Density of states near the Fermi level and density of crystals of space group I4/mmm from calculation

Calculations with PBE in SIESTA 5.4.2 supply the density of states near the Fermi level and density of 7 crystals of space group I4/mmm, and the table collects the results. Mean atomic mass is included for comparison, but it comes from the formula and not from the calculations.

```
crystal	DOS within 0.2 eV of the Fermi level (states/eV per atom)	mean atomic mass (u)	density (g/cm³)
HfAl3	0.30	64.86	6.27
Al5Ni2	0.35	36.04	4.27
Zr2TiN3	0.38	45.39	6.55
Al2CoCu	0.50	44.11	5.90
ZrCo2Si2	0.54	53.05	6.47
Zr2Cu	0.59	82.00	7.06
MgPd3	0.86	85.89	9.11
```

The density ranges from 4.27 g/cm³ for Al5Ni2 up to 9.11 g/cm³ for MgPd3, so these two crystals mark the lowest and the highest density in the table. On the whole, the mean atomic mass and the density rise together: where the mean atomic mass is higher, the density is mostly higher too, with some exceptions. HfAl3 and Zr2TiN3 run against this tendency. HfAl3 has the higher mean atomic mass (64.86 u against 45.39 u), while its density of 6.27 g/cm³ is lower than the 6.55 g/cm³ of Zr2TiN3. The heavier atoms of HfAl3 would on their own raise its density, yet HfAl3 is still less dense than Zr2TiN3. This follows entirely from the space its atoms occupy: the volume per atom is 17.186 Å³, while that of Zr2TiN3 is 11.507 Å³. As density equals the mean atomic mass divided by the volume per atom, the greater volume outweighs the greater mass. If we separate out the 3 crystals that contain aluminium, their mean density is 5.48 g/cm³, while the others average 7.30 g/cm³.